The table below lists the density of states near the Fermi level and work function of 9 films that contain hafnium. I calculate all values with PBEsol in SIESTA. For the structures, I rely on relaxations done with PBE before the present calculations.

| crystal | crystal structure | film | DOS within 0.2 eV of the Fermi level (states/eV per atom) | work function (eV) |
|---|---|---|---|---|
| HfTiSi2Ge2(100) | C2 | 4.4 Å | 0.7 | 4.193 |
| HfTiSi2(010) | P2_1/m | 3.7 Å | 0.7 | 4.027 |
| HfTiSi4(110) | F222 | 8.5 Å | 0.6 | 3.859 |
| HfTiCN(11-20) | R3m | 4.7 Å | 0.3 | 3.307 |
| Hf4CN(100) | Cmmm | 7.6 Å | 0.8 | 3.188 |
| HfSi2(110) | – | 11 Å, Hf at the surface | 0.4 | 3.026 |
| Hf6C5(110) | C2/m | 9.4 Å | 0.4 | 2.411 |
| Hf3CN2(010) | Immm | 9.1 Å | 0.2 | 2.395 |
| HfN(001) | rock salt | 6.8 Å | 0.3 | 2.040 |

On the whole, the density of states near the Fermi level rises with the work function: where the work function is larger, the density of states near the Fermi level tends to be higher too. Against this tendency, HfTiSi4(110) has a larger work function than Hf4CN(100) (3.859 eV against 3.188 eV) and yet a lower density of states near the Fermi level (0.6 states/eV per atom against 0.8 states/eV per atom).

One more counterexample involves HfSi2(110) and HfTiCN(11-20). For HfSi2(110) the work function is 3.026 eV, and for HfTiCN(11-20) it is 3.307 eV, so HfTiCN(11-20) has the larger work function, but the density of states near the Fermi level of HfTiCN(11-20) (0.3 states/eV per atom) is lower than that of HfSi2(110) (0.4 states/eV per atom). The density of states near the Fermi level is highest for Hf4CN(100), at 0.8 states/eV per atom, and lowest for Hf3CN2(010), at 0.2 states/eV per atom. The mean density of states near the Fermi level is 0.6 states/eV per atom among the crystals that contain silicon (there are 4) and 0.4 states/eV per atom among the others.